**Films with (001) faces: net spin moment per atom, work function and surface energy**

Below are calculated net spin moment per atom, work function and surface energy for 9 films with (001) faces. The values come from PBEsol calculations run in VASP.

| crystal | crystal structure | film | net moment per atom (μB) | work function (eV) | surface energy (J/m²) |
|---|---|---|---|---|---|
| Cr3Se4(001) | C2/m | 11.2 Å | 1.388 | 4.8 | 1.22 |
| Fe3Ni2(001) | Immm | 19.7 Å | 1.805 | 4.6 | 2.54 |
| VCr2O6(001) | P4_2/mnm | 12.8 Å | 0.556 | 4.4 | 1.57 |
| Fe2Co(001) | Fmmm | 11.9 Å | 2.304 | 4.9 | 2.83 |
| MnSi(001) | P2_13 | 4.5 Å | 1.066 | 4.5 | 2.43 |
| VF2(001) | rutile | 4.9 Å | 1.000 | 2.8 | 1.11 |
| MnGe(001) | P2_13 | 9.4 Å | 1.007 | 4.4 | 1.64 |
| Mn2CoO3(001) | Immm | 8.9 Å | 1.925 | 3.8 | 1.48 |
| Ni(001) | fcc | 5.2 Å | 0.697 | 5.0 | 2.63 |

The net spin moment per atom ranges from 0.556 μB for VCr2O6(001) to 2.304 μB for Fe2Co(001). No systematic dependence of the surface energy on the net spin moment per atom is apparent.